### Table of band gaps for crystals of space group R3

Values of band gaps for 9 crystals of space group R3 are given below. They were computed with ABINIT using PBE. Structure relaxation was carried out with PBEsol prior to the calculations reported here. The mean atomic mass is not a calculated result. It follows from the chemical formula.

| crystal | mean atomic mass (u) | band gap (eV) |
|---|---|---|
| Pt3Te4S2 | 128.86 | 0.0 |
| Al2Te3 | 87.35 | 0.7 |
| Al2Se3 | 58.18 | 1.2 |
| NaLiBi2O6 | 54.39 | 1.3 |
| Li2TaNbO6 | 38.37 | 3.6 |
| Na2ZrMoO6 | 32.91 | 2.1 |
| ScAl2InO6 | 30.97 | 3.6 |
| Al2S3 | 30.03 | 2.0 |
| Al5BN6 | 19.15 | 4.4 |

Of all entries, Al5BN6 has the largest band gap, at 4.4 eV, and Pt3Te4S2 the smallest, at 0.0 eV. Crystals with a higher mean atomic mass tend to have a smaller band gap. Li2TaNbO6 and Al2S3 do not follow this tendency. The mean atomic mass of Li2TaNbO6 is higher (38.37 u vs. 30.03 u), yet its band gap is larger than that of Al2S3 (3.6 eV vs. 2.0 eV). The series Al2S3 2.0 eV, Al2Se3 1.2 eV, Al2Te3 0.7 eV differs in a single element, taken from successive rows of one group. Band gap decreases throughout.